Computed density, formation energy and mean nearest-neighbour distance for crystals of space group C2/m

The following table gives density, formation energy and mean nearest-neighbour distance for 11 crystals of space group C2/m. The values were obtained from PBE calculations performed with Quantum ESPRESSO. The values of mean atomic mass derive from the composition, not from the calculations.

| crystal | density (g/cm³) | formation energy (eV/atom) | mean atomic mass (u) | mean nearest-neighbour distance (Å) |
|---|---|---|---|---|
| SiGeSn2 | 4.90 | 0.10 | 84.5 | 2.555 |
| Cu2Pt | 13.48 | -0.11 | 107.4 | 2.598 |
| TiC3O8 | 2.85 | -0.20 | 17.7 | 1.548 |
| NiRuSi4 | 5.36 | -0.38 | 45.4 | 2.347 |
| Mg3SnPb2Se6 | 5.95 | -0.84 | 90.0 | 2.859 |
| Sc2Al3InN6 | 4.89 | -0.97 | 30.8 | 2.159 |
| Y2ScInN4 | 6.06 | -1.23 | 49.2 | 2.343 |
| Zr6CN5 | 7.07 | -1.63 | 52.4 | 2.296 |
| YSc4N5 | 4.63 | -1.85 | 33.9 | 2.236 |
| Mg3Zn2O5 | 4.79 | -2.13 | 28.4 | 2.130 |
| Sc4PClO4 | 3.11 | -2.83 | 31.0 | 2.147 |

The highest density in the table belongs to Cu2Pt (13.48 g/cm³). The lowest belongs to TiC3O8 (2.85 g/cm³). The table shows a tendency for mean atomic mass and density to increase together: where the mean atomic mass is higher, the density is mostly higher. The tendency does not hold for SiGeSn2 and Y2ScInN4. Although SiGeSn2 has a higher mean atomic mass (84.5 u, against 49.2 u for Y2ScInN4), its density of 4.90 g/cm³ is lower than the 6.06 g/cm³ of Y2ScInN4. Density is the mean atomic mass divided by the volume per atom. For SiGeSn2, the heavier atoms are outweighed by a larger volume per atom, 28.6 Å³ compared with 13.5 Å³ for Y2ScInN4, and SiGeSn2 is therefore the less dense crystal. Mg3SnPb2Se6 and Zr6CN5 also do not follow the trend. The mean atomic mass is higher for Mg3SnPb2Se6 (90.0 u) than for Zr6CN5 (52.4 u), while the density of Mg3SnPb2Se6 (5.95 g/cm³) is lower than that of Zr6CN5 (7.07 g/cm³). The lower density of Mg3SnPb2Se6 relative to Zr6CN5 arises despite its heavier atoms. The explanation lies wholly in the space each atom occupies: 25.1 Å³ for Mg3SnPb2Se6 and 12.3 Å³ for Zr6CN5. Averaged over the 3 crystals that contain oxygen, the density is 3.58 g/cm³. For the remaining crystals the mean is 6.54 g/cm³.

PBE usually gives volumes slightly larger than measured ones, and therefore densities that are slightly too low.